For this numerical experiment the volume per atom, density and formation energy of 9 crystals of three elements were calculated with PBEsol, using the unnamed plane-wave code, and the results are collected in the following table.

| crystal | structure | volume per atom (Å³) | density (g/cm³) | formation energy (eV/atom) |
|---|---|---|---|---|
| LaAuGe | P6_3mc | 22.98 | 9.84 | −0.90 |
| TiMoN2 | C2 | 9.58 | 7.45 | −1.14 |
| Ge4Sn5Pb | R3m | 30.49 | 5.94 | 0.11 |
| NaNi4Sb12 | Im-3 | 22.65 | 7.41 | −0.19 |
| Ni2Cu2N | P4/mmm | 10.35 | 8.29 | 0.19 |
| Hf2Pb3S7 | I4/mmm | 24.12 | 6.90 | −0.89 |
| Na5LiC6 | Imm2 | 16.55 | 1.62 | 0.27 |
| HfV3N4 | Pm-3m | 9.34 | 8.61 | −1.25 |
| Ga2SbP | F-43m | 24.20 | 5.01 | −0.18 |

Within the table, Na5LiC6 has the highest formation energy, at 0.27 eV/atom, while HfV3N4 has the lowest, at −1.25 eV/atom. Crystals with a higher density tend to have a lower formation energy, although the trend is not strict.

One pair that departs from this trend is Ni2Cu2N and Hf2Pb3S7. Although the density of Ni2Cu2N is higher (8.29 g/cm³ compared with 6.90 g/cm³), its formation energy of 0.19 eV/atom is higher than the −0.89 eV/atom found for Hf2Pb3S7. A close match in density between TiMoN2 and NaNi4Sb12, 7.45 g/cm³ compared with 7.41 g/cm³, does not carry over to the formation energy, which is −1.14 eV/atom for the former and −0.19 eV/atom for the latter.